### Calculated change in volume per atom and distance to the site's neighbours for point defects in crystals that contain phosphorus

For 12 point defects in crystals that contain phosphorus the table gives change in volume per atom and distance to the site's neighbours. The numbers were calculated with r2SCAN, run in GPAW.

| crystal | crystal structure | defect | change in volume (%) | mean distance to neighbours (Å) |
|---|---|---|---|---|
| LiFeP | P4/nmm | 12.5% Cu | −2.238 | 2.71 |
| TaNb2P3 | C2 | 25% Mo | −1.724 | 2.51 |
| TaNbP2 | C2 | 16.7% Ti | −0.231 | 2.52 |
| NbP | I4_1md | Ti-doped, cell of 36 atoms | −0.149 | 2.53 |
| SrSnP | P4/nmm | 25% Sb | 0.101 | 2.45 |
| Ga3SbP2 | P3m1 | 25% Te | 1.074 | 2.71 |
| GaBP2 | R3m | 25% Cd | 1.493 | 2.39 |
| Au2P3 | C2/m | 16.7% As | 2.331 | 2.37 |
| Na3AlP2 | Ibam | 6.25% Te | 2.854 | 2.85 |
| Ga3Sb2P | P3m1 | 16.7% Hg | 2.939 | 2.57 |
| BaPtP | P2_13 | 25% Te | 7.171 | 2.74 |
| LiCo6P4 | P-6m2 | 25% Te | 10.364 | 2.44 |

In this table, distance to the site's neighbours and change in volume per atom show no clear relation.